Calculated band gap and effective electron mass of crystals that contain zinc

We calculated the band gap and effective electron mass of 13 crystals that contain zinc with GLLB-SC, running GPAW 26.7.0, and the values are set out in the table below. The calculations started from structures that had already been relaxed with PBE+D3(BJ).

| crystal | structure | band gap (eV) | electron mass (mₑ) |
|---|---|---|---|
| ZnPbSeS | P3m1 | 0.591 | 0.15 |
| Zn2PI | R3m | 1.772 | 0.20 |
| ZnSiN2 | R3m | 1.853 | 0.26 |
| ZnCdBr4 | C2/m | 4.745 | 0.31 |
| ZnCd2Br6 | P-3m1 | 4.708 | 0.31 |
| CaZn2CdBr8 | P-1 | 4.843 | 0.35 |
| Zn2BrCl3 | P3m1 | 5.230 | 0.40 |
| ZnCdCl4 | C2/m | 6.058 | 0.43 |
| ZnCd2I6 | P-3m1 | 2.825 | 0.44 |
| ZnPbI4 | P3m1 | 2.181 | 0.49 |
| MgZnCl4 | P2/m | 6.906 | 0.57 |
| MgZnCl4 | C2/m | 6.969 | 0.59 |
| Mg2ZnCl6 | C2/m | 7.256 | 0.71 |

Of all the crystals listed, Mg2ZnCl6 had the largest band gap and ZnPbSeS the smallest. Where the effective electron mass was larger, the band gap was mostly larger too. An exception was found in ZnPbI4 and CaZn2CdBr8. Although the effective electron mass was larger for ZnPbI4 (0.49 mₑ) than for CaZn2CdBr8 (0.35 mₑ), the band gap of ZnPbI4 was smaller: 2.181 eV against 4.843 eV.